Point defects in crystals that contain germanium: outward shift of the neighbours and maximum shift of a host atom

The following table gathers 8 point defects in crystals that contain germanium, together with their outward shift of the neighbours and maximum shift of a host atom as calculated at the LDA level in CP2K.

| crystal | crystal structure | defect | mean outward shift of neighbours (Å) | max. shift of a host atom (Å) |
|---|---|---|---|---|
| SiGe3 | P6_3mc | Ge vacancy (next to 1 Ge and 3 Si), cell of 31 atoms | −0.600 | 2.3 |
| Si3Ge5 | Pmm2 | Ge vacancy (site 2 of 4), +0.75% biaxial strain in the (100) plane, cell of 31 atoms | −0.245 | 0.4 |
| Si4Ge3Sn | Pmm2 | Si vacancy (site 3 of 4), cell of 31 atoms | −0.245 | 0.4 |
| SiGe | Cm | Si vacancy (site 6 of 6), cell of 35 atoms | −0.183 | 0.3 |
| Si2GeC | P-4m2 | Si-on-Ge antisite, cell of 32 atoms | −0.028 | 0.0 |
| GeSb2Te2Se2 | R3m | Se-on-Sb antisite (next to 3 Sb and 3 Se), cell of 28 atoms | 0.012 | 0.1 |
| Ge3SnO8 | Cmmm | Sn-on-Ge antisite (site 1 of 2), cell of 24 atoms | 0.099 | 0.1 |
| Si2Ge3Sn | I-4m2 | Sn-on-Si antisite, +1% biaxial strain in the (001) plane, cell of 54 atoms | 0.150 | 0.2 |

The maximum shift of a host atom is largest for the Ge vacancy in SiGe3, at 2.3 Å, and smallest for the Si-on-Ge antisite in Si2GeC, at 0.0 Å. If you plot the outward shift of the neighbours against the maximum shift of a host atom, most points follow a falling trend, so a larger maximum shift of a host atom usually means a smaller outward shift of the neighbours. You can see an exception in the Sn-on-Si antisite in Si2Ge3Sn and the Si-on-Ge antisite in Si2GeC: the Sn-on-Si antisite in Si2Ge3Sn has the larger maximum shift of a host atom of the two, 0.2 Å compared with 0.0 Å, and still its outward shift of the neighbours (0.150 Å) is larger than that of the Si-on-Ge antisite in Si2GeC (−0.028 Å).